For 6 single layers that contain oxygen, the table gives the mean nearest-neighbour distance and band gap as calculated with BLYP in SIESTA.

```
crystal  mean nearest-neighbour distance (Å)  band gap (eV)
TiClO                                   2.17            0.0
FeClO                                   2.15            0.0
CrClO                                   2.13            0.7
Au2SO4                                  1.70            1.6
Cu2SO4                                  1.63            2.1
InClO                                   2.34            2.2
```

The values of mean nearest-neighbour distance and band gap in the table appear unrelated.